A look at defect formation energy, maximum shift of a host atom and outward shift of the neighbours in aluminium vacancies

The table below gathers 8 aluminium vacancies and gives their defect formation energy, maximum shift of a host atom and outward shift of the neighbours, all calculated with SevenNet-l3i5 in SevenNet.

```
crystal    crystal structure                                                 defect  defect formation energy (eV)  max. shift of a host atom (Å)  mean outward shift of neighbours (Å)
AlCu3                  Fm-3m                           Al vacancy, cell of 31 atoms                         2.001                           0.13                                -0.130
Al6Cu                   C2/m  Al vacancy (next to 10 Al and 2 Cu), cell of 27 atoms                         0.267                           0.38                                -0.071
Al2Ru                 I4/mmm                           Al vacancy, cell of 26 atoms                         1.605                           0.80                                -0.058
Ti6AlSiC4              P-6m2                           Al vacancy, cell of 47 atoms                         2.479                           0.05                                 0.003
Al6NiRu                P-6m2            Al vacancy (next to 3 Ru), cell of 31 atoms                         1.274                           0.15                                 0.043
AlAs               NiAs type                           Al vacancy, cell of 71 atoms                         0.444                           0.21                                 0.056
LaAl2Pb2               P-3m1                           Al vacancy, cell of 29 atoms                        -0.133                           0.71                                 0.063
Sc3AlN4                 C2/m                           Al vacancy, cell of 31 atoms                         5.994                           0.22                                 0.209
```

The largest outward shift of the neighbours in the table belongs to the Al vacancy in Sc3AlN4, at 0.209 Å, while the Al vacancy in AlCu3 sits at the other end with -0.130 Å. Knowing the maximum shift of a host atom of a crystal here says little about its outward shift of the neighbours, as the two do not follow each other in any clear way. The defect energies assume neutral defects and atoms that are exchanged with the pure elements.